Using Quantum ESPRESSO 7.5 with PBE, we obtained the degree of spin polarisation near the Fermi level and maximum atomic spin moment of 12 crystals that contain cobalt, listed below. All structures had been relaxed with PBEsol before these calculations.

```
crystal     structure  degree of spin polarisation (%)  max. spin moment of an atom (μB)
MnCoNi5Pd        Pmm2                            43.67                               3.0
FeCo2Ni4Au       Pmm2                            68.63                               2.7
CoPt        CsCl type                            87.07                               2.0
CoPt             R-3m                            64.65                               1.9
Co2Cu2Ru       I4/mmm                            34.51                               1.6
MnCoB2         P2_1/m                            50.42                               1.4
Al3CoRh4         P3m1                            12.30                               1.2
MnCoNi2          P3m1                            13.70                               1.1
CoNiRu2         P-6m2                             8.21                               1.1
CoNiRu2          Pmmm                             6.23                               1.0
VCoAs2         Pmn2_1                             4.82                               1.0
InCo3BiS2        R-3m                            34.72                               0.3
```

- As a general tendency, the maximum atomic spin moment is larger in crystals whose degree of spin polarisation near the Fermi level is higher.
- Compare InCo3BiS2 and CoNiRu2 (P-6m2): the degree of spin polarisation near the Fermi level is higher for InCo3BiS2 (34.72 % against 8.21 %), while the maximum atomic spin moment of InCo3BiS2 is smaller (0.3 μB against 1.1 μB).
- Likewise, CoPt (CsCl type) combines a higher degree of spin polarisation near the Fermi level than MnCoNi5Pd (87.07 % compared with 43.67 %) with a maximum atomic spin moment that is smaller (2.0 μB compared with 3.0 μB).
- At the two ends of the degree of spin polarisation near the Fermi level range sit CoPt (CsCl type), with 87.07 %, and VCoAs2, with 4.82 %.